Films with (010) faces: ionisation energy, band gap and surface energy

This update covers 12 films with (010) faces, with the ionisation energy, band gap and surface energy of each calculated with PBEsol in Quantum ESPRESSO.

<table>
<tr><th>crystal</th><th>crystal structure</th><th>film</th><th>ionisation energy (eV)</th><th>band gap (eV)</th><th>surface energy (J/m²)</th></tr>
<tr><td>KIO3(010)</td><td>P2_1/m</td><td>12.7 Å</td><td>6.19</td><td>3.48</td><td>0.16</td></tr>
<tr><td>LiHC2O2(010)</td><td>P-1</td><td>4.7 Å</td><td>6.15</td><td>2.75</td><td>0.28</td></tr>
<tr><td>GaAlN2(010)</td><td>Pmc2_1</td><td>10.9 Å</td><td>5.88</td><td>2.29</td><td>1.83</td></tr>
<tr><td>Li3AlGa2O6(010)</td><td>C2/m</td><td>13.0 Å</td><td>5.79</td><td>2.79</td><td>1.73</td></tr>
<tr><td>TeO2(010)</td><td>P2_12_12_1</td><td>7.4 Å</td><td>5.75</td><td>3.07</td><td>0.36</td></tr>
<tr><td>Zn2SeS(010)</td><td>Pmc2_1</td><td>13.4 Å</td><td>5.64</td><td>1.69</td><td>0.40</td></tr>
<tr><td>Zn2CdHg3Te6(010)</td><td>Cm</td><td>13.4 Å</td><td>5.10</td><td>0.94</td><td>0.19</td></tr>
<tr><td>Ga2In3As2P3(010)</td><td>Imm2</td><td>8.2 Å</td><td>4.92</td><td>0.84</td><td>0.66</td></tr>
<tr><td>Al2Ga3Sb4As(010)</td><td>Cm</td><td>8.6 Å</td><td>4.76</td><td>0.67</td><td>0.58</td></tr>
<tr><td>In3SbP2(010)</td><td>Imm2</td><td>12.9 Å</td><td>4.61</td><td>0.45</td><td>0.67</td></tr>
<tr><td>Cu2SiSeS2(010)</td><td>Imm2</td><td>11.0 Å</td><td>4.57</td><td>0.39</td><td>0.38</td></tr>
<tr><td>Rb2CaHfSe4(010)</td><td>C2/m</td><td>10.1 Å</td><td>4.00</td><td>0.33</td><td>0.45</td></tr>
</table>

Where the band gap is larger, the ionisation energy is usually higher too. Compare TeO2(010) with LiHC2O2(010). The band gap is larger for TeO2(010) (3.07 eV against 2.75 eV), but the ionisation energy of TeO2(010) is lower (5.75 eV against 6.15 eV).